Crystals of space group P3m1, with effective electron masses

This table holds calculated effective electron masses for 18 crystals of space group P3m1. The method is PBE, and the program is VASP. The column with the mean atomic mass needs no calculation. The formula fixes it.

| crystal | electron mass (mₑ) | mean atomic mass (u) |
|---|---|---|
| Hf2Si3C5 | 0.60 | 50 |
| Mg5PbTe5Se | 0.82 | 87 |
| Ca3Se2S | 0.59 | 52 |
| LiYTeSe | 0.55 | 76 |
| Na2AuBr2Cl | 0.34 | 73 |
| Zn2PbSeS2 | 1.21 | 80 |
| Sr2PH | 1.44 | 52 |
| LuScO3 | 1.04 | 54 |
| MgCd5Se3S3 | 0.11 | 77 |
| ScAlGa4N6 | 0.21 | 36 |
| MgSnTeSe | 0.22 | 87 |
| BeCd3Te2Se2 | 0.08 | 95 |
| In2Ag4BrCl5 | 0.40 | 77 |
| ZrZnSeC | 0.99 | 62 |
| Cs3SbAsBr9 | 0.44 | 94 |
| Si2GeSnO8 | 0.56 | 31 |
| Mg2ZnCdS4 | 0.20 | 44 |
| MgCd3Se2S2 | 0.13 | 73 |

- Between the effective electron mass and the mean atomic mass there is no clear pattern here.
- LiYTeSe and Si2GeSnO8 have nearly the same effective electron mass, 0.55 mₑ and 0.56 mₑ, but clearly different mean atomic masses: 76 u against 31 u.
- The effective electron mass ranges from 0.08 mₑ for BeCd3Te2Se2 up to 1.44 mₑ for Sr2PH.
- Of the crystals here, 4 contain cadmium. The effective electron mass averages 0.13 mₑ among them and 0.67 mₑ among the rest.